**Bulk modulus, Debye temperature, static permittivity and longitudinal speed of sound for a set of crystals that contain caesium**

I ran PBEsol calculations in VASP for 11 crystals that contain caesium, and the table below gives the bulk modulus, Debye temperature, static permittivity and longitudinal speed of sound that came out of them.

| crystal | structure | bulk modulus (GPa) | elastic Debye temperature (K) | static relative permittivity | longitudinal speed of sound (km/s) |
|---|---|---|---|---|---|
| Cs2SnBr2Cl4 | I4/mmm | 11.12 | 130.92 | 6.4 | 2.224 |
| CsBrF6 | R-3 | 10.91 | 160.42 | 6.5 | 2.251 |
| CsRbNa2Be2F8 | P3 | 25.74 | 224.87 | 6.9 | 3.537 |
| Cs2NaInF6 | Fm-3m | 38.84 | 262.99 | 7.5 | 3.679 |
| Cs2TeBrCl5 | I4mm | 11.09 | 135.03 | 7.8 | 2.288 |
| Cs4IBr3 | Im-3m | 14.82 | 134.20 | 8.8 | 2.410 |
| Cs2LiGaH6 | P-3m1 | 20.84 | 262.22 | 8.9 | 3.277 |
| Cs2LiGaH4F2 | C2/m | 22.96 | 238.33 | 8.9 | 3.172 |
| CsRbMgSe2 | P-4m2 | 24.50 | 162.11 | 9.2 | 3.114 |
| CsCdCO3F | P-6m2 | 60.25 | 263.50 | 16.5 | 4.164 |
| Cs2NbSbO6 | Fm-3m | 162.00 | 558.49 | 43.7 | 6.742 |

The static permittivity and the Debye temperature broadly go together here, so that a higher static permittivity usually comes with a higher Debye temperature. Not every pair fits, though. CsRbMgSe2 has a static permittivity of 9.2 and Cs2NaInF6 one of 7.5, so CsRbMgSe2 is the one with the higher static permittivity, and still its Debye temperature of 162.11 K is lower than the 262.99 K of Cs2NaInF6.

I also found Cs4IBr3 and CsRbNa2Be2F8 running the other way. The static permittivity of Cs4IBr3 is higher than that of CsRbNa2Be2F8, 8.8 versus 6.9, and yet the Debye temperature of Cs4IBr3 is lower, at 134.20 K versus 224.87 K. Cs2NbSbO6 comes out with the highest static permittivity in the table (43.7), and Cs2SnBr2Cl4 with the lowest static permittivity (6.4).